**Table of mean nearest-neighbour distance and formation energy for crystals of space group P4mm**

Calculations with PET-OMAD-S in UPET 0.3.1 give the mean nearest-neighbour distance and formation energy of the 12 crystals of space group P4mm shown in the table.

| crystal | mean nearest-neighbour distance (Å) | formation energy (eV/atom) |
|---|---|---|
| MgVOs2C4 | 1.721 | 0.672 |
| MgHfOs2C4 | 1.772 | 0.393 |
| BaCd2AsP | 2.749 | -0.486 |
| CsTi2PC | 2.377 | -0.426 |
| AlAg2Ru2As | 2.490 | 0.035 |
| BaHfAg2Sb4 | 2.967 | -0.407 |
| NaSr2CBr | 2.710 | -0.215 |
| TiCuPtW | 2.636 | -0.203 |
| AlIn4Sb4P | 2.886 | 0.104 |
| KTi2PC | 2.314 | -0.439 |
| Li2Cu2TeSe | 2.595 | -0.580 |
| RbTi2PC | 2.346 | -0.420 |

The formation energy and the mean nearest-neighbour distance show no clear relation in this table. In the series KTi2PC -0.439 eV/atom, RbTi2PC -0.420 eV/atom, CsTi2PC -0.426 eV/atom, one element moves down a group of the periodic table, but the formation energy does not change in one direction throughout.